Density of states near the Fermi level and Fermi velocity of crystals of three elements

Calculated density of states near the Fermi level and Fermi velocity of 10 crystals of three elements. Method PBEsol, program Elk. Prior structure relaxation: r2SCAN. The mean atomic mass is not calculated but taken from the formula.

| crystal | structure | DOS within 0.2 eV of the Fermi level (states/eV per atom) | mean atomic mass (u) | mean Fermi velocity (×10⁵ m/s) |
|---|---|---|---|---|
| Ni2CuSn | Heusler | 0.55 | 75 | 6.1 |
| Ga2PN | P-3m1 | 0.33 | 46 | 8.9 |
| Cu2AuSn | P-6m2 | 0.43 | 111 | 9.3 |
| AgAu2Sn | P-6m2 | 0.51 | 155 | 7.6 |
| In2SbN | P-4m2 | 0.42 | 91 | 4.7 |
| HfSiGe2 | P-4m2 | 0.47 | 88 | 3.1 |
| NbMoN2 | P-3m1 | 0.40 | 54 | 6.0 |
| TaCuRu2 | Heusler | 1.28 | 112 | 3.0 |
| Ru2WMo | P4/mmm | 1.03 | 120 | 5.2 |
| Al2PN | P-3m1 | 0.29 | 25 | 10.0 |

On the whole, the higher the mean atomic mass, the higher the density of states near the Fermi level. For Cu2AuSn the mean atomic mass is higher than for Ni2CuSn (111 u, 75 u), but the density of states near the Fermi level is lower (0.43 states/eV per atom, 0.55 states/eV per atom).